### Mean nearest-neighbour distance and elastic constant C44 in crystals of space group P6_3/mmc

Here we collect the mean nearest-neighbour distance and elastic constant C44 of 13 crystals of space group P6_3/mmc. The values come from calculations with SevenNet-0, run in SevenNet.

```
crystal	mean nearest-neighbour distance (Å)	C44 (GPa)
Zn3Al	2.6898	8.02
Sr2Ge	3.3329	14.20
Zr2TiC	2.4922	15.93
Ag2AuSn3	2.8777	16.78
TiNi2Sb	2.5145	18.07
TiW3C2	2.2624	21.87
Cu2AuSn3	2.6621	22.55
Hf6In5	2.9937	28.47
Zn2In2O5	2.0418	38.29
Zn2Ga2O5	1.9731	45.80
Zr2CO	2.3134	47.77
Zn2Al2O5	1.9391	53.93
GaBiO3	2.0460	80.71
```

The lowest elastic constant C44 belongs to Zn3Al (8.02 GPa). The highest belongs to GaBiO3 (80.71 GPa). The elastic constant C44 and the mean nearest-neighbour distance tend to move in opposite directions. A higher elastic constant C44 usually goes with a smaller mean nearest-neighbour distance. Hf6In5 and Zr2TiC break the pattern. The elastic constant C44 is 28.47 GPa for Hf6In5 and 15.93 GPa for Zr2TiC. The mean nearest-neighbour distance is 2.9937 Å for Hf6In5 and 2.4922 Å for Zr2TiC, so that of Hf6In5 is larger. A mean elastic constant C44 of 53.30 GPa holds for the 5 crystals that contain oxygen. The other crystals have a mean elastic constant C44 of 18.24 GPa.